# Table of longitudinal speed of sound and elastic constant C44 for crystals of four elements

For 16 crystals of four elements, the table gives the longitudinal speed of sound and elastic constant C44 as calculated with MACE-MPA-0 in MACE.

| crystal | structure | longitudinal speed of sound (km/s) | C44 (GPa) |
|---|---|---|---|
| Mn2CoCuGe2 | P-6m2 | 4.9 | 40.3 |
| Lu2ScAlO6 | P4/mmm | 6.5 | 85.7 |
| LaHf2AgO6 | P4/mmm | 5.8 | 63.8 |
| CaCu2SnSe4 | I-42m | 3.5 | 9.3 |
| TiCrSiN | R3m | 6.7 | 58.8 |
| TaRhWMo | F-43m | 5.0 | 86.5 |
| GeSnSeS | P4/mmm | 4.2 | 13.2 |
| CaZn2SbAs | P3m1 | 3.9 | 15.8 |
| In2Au2SnSb | P-4m2 | 2.8 | 3.6 |
| NaNdBiI | P4/mmm | 3.1 | 10.1 |
| ZrVSiN | R3m | 5.6 | 50.5 |
| Li2TiWO6 | R3 | 5.9 | 53.3 |
| La2MnCdO6 | R-3 | 4.9 | 16.9 |
| FeCo2Ni4Pd | P-4m2 | 5.9 | 126.4 |
| KGdCo2O6 | P4/mmm | 6.1 | 86.0 |
| CaSnSO2 | P4/mmm | 5.7 | 26.3 |

In most cases, a crystal whose longitudinal speed of sound is higher also has a higher elastic constant C44. Li2TiWO6 and TaRhWMo run against this tendency. Li2TiWO6 has the higher longitudinal speed of sound, 5.9 km/s against 5.0 km/s, but its elastic constant C44, 53.3 GPa, is lower than the 86.5 GPa of TaRhWMo. Mean elastic constant C44: 84.2 GPa for the 3 crystals that contain cobalt, 38.0 GPa for the rest.